## Calculated ionisation energy, minimum direct gap and electron affinity for films with (110) faces

For 6 films with (110) faces, the ionisation energy, minimum direct gap and electron affinity were calculated with SCAN in VASP 6.6.1. The results are given below. The crystal structures were relaxed with PBEsol before these calculations.

| crystal | crystal structure | film | ionisation energy (eV) | minimum direct gap (eV) | electron affinity (eV) |
|---|---|---|---|---|---|
| SnO2(110) | rutile | 10.1 Å | 7.6 | 1.1 | 6.5 |
| ZnBeO2(110) | I-42d | 9.0 Å | 6.6 | 3.4 | 3.4 |
| ZnTe(110) | zinc blende | 4.3 Å | 5.5 | 2.6 | 2.9 |
| CsBr(110) | CsCl type | 12.0 Å | 5.5 | 4.7 | 0.7 |
| AlN(110) | rock salt | 5.7 Å | 4.8 | 1.1 | 3.7 |
| ScAlN2(110) | P4/mmm | 8.6 Å | 3.8 | 1.8 | 2.0 |

As a rule, the electron affinity falls as the minimum direct gap rises, although individual crystals deviate. ZnBeO2(110) is an exception to this: its minimum direct gap is larger than that of ScAlN2(110) (3.4 eV against 1.8 eV), yet its electron affinity is larger (3.4 eV against 2.0 eV).